Below are 7 crystals that contain scandium with their elastic constant C11 and formation energy. All values are calculated, with PBE in Quantum ESPRESSO 7.5.

| crystal | C11 (GPa) | formation energy (eV/atom) |
|---|---|---|
| NaLiSc2Se4 (P4/mmm) | 111.5 | -1.430 |
| ScAl2InN4 (I-4) | 223.2 | -1.028 |
| Sc2SeO2 (I4/mmm) | 227.0 | -2.872 |
| ScIn3N4 (Pm-3m) | 260.9 | -0.188 |
| ScInN2 (R-3m) | 358.0 | -0.774 |
| Sc3AlN4 (Pm-3m) | 381.4 | -1.629 |
| Sc2AlGaN4 (R3m) | 418.6 | -1.215 |

The formation energy of ScIn3N4, -0.188 eV/atom, is the highest in the table, and that of Sc2SeO2, -2.872 eV/atom, is the lowest. The formation energy and the elastic constant C11 do not appear to be related in any clear way here. For the crystals that contain indium, 3 in all, the formation energy averages -0.663 eV/atom, while the others average -1.786 eV/atom.